Crystals of three elements: calculated elastic constant C12, elastic constant C13 and maximum zone-centre phonon frequency without LO shift

This memo reports the elastic constant C12, elastic constant C13 and maximum zone-centre phonon frequency without LO shift of 17 crystals of three elements. All values were calculated with SevenNet-0 using SevenNet 0.13.0.

```
crystal,structure,C12 (GPa),C13 (GPa),"max. phonon at Γ, no LO shift (cm⁻¹)"
Al6SbN5,P3m1,114.52,56,739
MgHgO2,R-3m,45.62,54,716
ZrWN2,P3m1,241.78,224,714
LiAgO,P-42m,50.54,47,712
AlInO3,R3c,140.49,87,649
GaBiO3,P6_3/mmc,115.12,134,621
YGa4N5,R-3m,179.59,145,607
Ta2VN3,P-6m2,265.71,164,561
ZnBeS2,P3m1,54.05,44,527
Mg2Cu3O5,R3m,110.56,84,505
WMo2N,P6_3/mmc,269.60,215,452
Fe2CoNi,R-3m,127.47,86,300
CdCu3S4,P3m1,65.70,59,294
Hf2AlCu,P3m1,76.68,64,270
Ti2CoCu,P4/mmm,132.63,115,224
ScAuTe2,R-3m,20.14,41,198
Cu5Au3Sb8,P-3m1,79.74,70,195
```

No clear relation between elastic constant C12 and maximum zone-centre phonon frequency without LO shift is apparent in this table. The highest maximum zone-centre phonon frequency without LO shift in the table belongs to Al6SbN5 (739 cm⁻¹). The lowest belongs to Cu5Au3Sb8 (195 cm⁻¹).